Calculated maximum gap near the Fermi level and maximum shift of a host atom of nitrogen vacancies

Calculations with r2SCAN in the unnamed plane-wave code give the maximum gap near the Fermi level and maximum shift of a host atom of the 13 nitrogen vacancies listed in the table below.

| crystal | crystal structure | defect | max. gap near the Fermi level (eV) | max. shift of a host atom (Å) |
|---|---|---|---|---|
| AlN | zinc blende | N vacancy, cell of 53 atoms | 2.917 | 0.01 |
| Ga3AlN4 | P3m1 | N vacancy (site 3 of 4), cell of 31 atoms | 2.093 | 0.07 |
| Li2PNO2 | Cmc2_1 | N vacancy, cell of 47 atoms | 1.794 | 0.11 |
| Sc3Al2GaN6 | R3 | N vacancy (site 2 of 4), cell of 23 atoms | 1.123 | 0.09 |
| YScInN3 | P3m1 | N vacancy (site 4 of 6), cell of 35 atoms | 0.987 | 0.13 |
| Sc6InN7 | C2/m | N vacancy (site 4 of 4), cell of 41 atoms | 0.881 | 0.09 |
| YSc2Ga2N5 | R-3m | N vacancy (next to 3 Ga and 3 Sc), cell of 29 atoms | 0.813 | 0.09 |
| ScAlIn3N5 | R3m | N vacancy (site 1 of 5), cell of 29 atoms | 0.807 | 0.04 |
| YSc3AlN5 | R3m | N vacancy (site 3 of 5), cell of 29 atoms | 0.786 | 0.15 |
| Sc5In2N7 | C2/m | N vacancy (next to 1 In and 5 Sc), cell of 41 atoms | 0.753 | 0.20 |
| Zr3N4 | Fd-3m | N vacancy, cell of 27 atoms | 0.740 | 0.11 |
| ScAlN2 | C2/m | N vacancy (next to 2 Al and 4 Sc), cell of 23 atoms | 0.614 | 0.12 |
| Si2Ge3SnN8 | R3m | N vacancy (next to 2 Ge and 2 Si), cell of 27 atoms | 0.458 | 0.17 |

On the whole, the maximum gap near the Fermi level is smaller where the maximum shift of a host atom is larger. This is a tendency, not a strict law. The N vacancy in Li2PNO2 is an exception: its maximum shift of a host atom is larger than that of the N vacancy in ScAlIn3N5 (0.11 Å against 0.04 Å), yet its maximum gap near the Fermi level is larger, 1.794 eV against 0.807 eV. The maximum gap near the Fermi level spans a range from 0.458 eV for the N vacancy in Si2Ge3SnN8 up to 2.917 eV for the N vacancy in AlN. The 8 crystals that contain scandium have a mean maximum gap near the Fermi level of 0.846 eV, the others one of 1.600 eV.